A table of maximum instantaneous d-shell moment and maximum lasting d-shell moment for crystals that contain aluminium

For this part of the report we calculated the maximum instantaneous d-shell moment and maximum lasting d-shell moment of 10 crystals that contain aluminium using PBEsol+DMFT in w2dynamics, and the results are collected in the table. The structures we used were relaxed beforehand with a different method, r2SCAN. The calculations assume a paramagnet at 600 K. We did not need any calculation for the mean atomic mass, because it comes straight from the formula.

| crystal | structure | max. instantaneous moment of a d shell (μB) | max. lasting moment of a d shell (μB) | mean atomic mass (u) |
|---|---|---|---|---|
| TaAlRu2 | Heusler | 1.43 | 0.000 | 103 |
| AlCuO2 | P6_3/mmc | 0.37 | 0.000 | 31 |
| Al3GaRu2 | C2 | 1.42 | 0.000 | 59 |
| Al5Ni | I4/mcm | 0.97 | 0.019 | 32 |
| AlGaRh2 | P-3m1 | 1.16 | 0.050 | 76 |
| Al3GaFe2 | C2 | 1.69 | 0.060 | 44 |
| TiAlWMo | P4mm | 1.75 | 0.109 | 89 |
| TiAlMo2C2 | P6_3/mmc | 1.74 | 0.112 | 48 |
| AlFeCo2 | Heusler | 2.76 | 2.548 | 50 |
| AlIn2Fe3Co6 | Immm | 2.82 | 2.637 | 65 |

When we compare the maximum instantaneous d-shell moment with the maximum lasting d-shell moment, we see that a larger maximum instantaneous d-shell moment usually comes with a larger maximum lasting d-shell moment. TaAlRu2 and Al5Ni depart from this pattern. The maximum instantaneous d-shell moment is larger for TaAlRu2 (1.43 μB) than for Al5Ni (0.97 μB), yet the maximum lasting d-shell moment of TaAlRu2, at 0.000 μB, is smaller than the 0.019 μB found for Al5Ni. Of all the crystals in the table, AlIn2Fe3Co6 has the largest maximum instantaneous d-shell moment (2.82 μB) and AlCuO2 the smallest (0.37 μB). For the 3 crystals in the table that contain iron, the mean maximum instantaneous d-shell moment comes to 2.42 μB. For all the others it is 1.26 μB.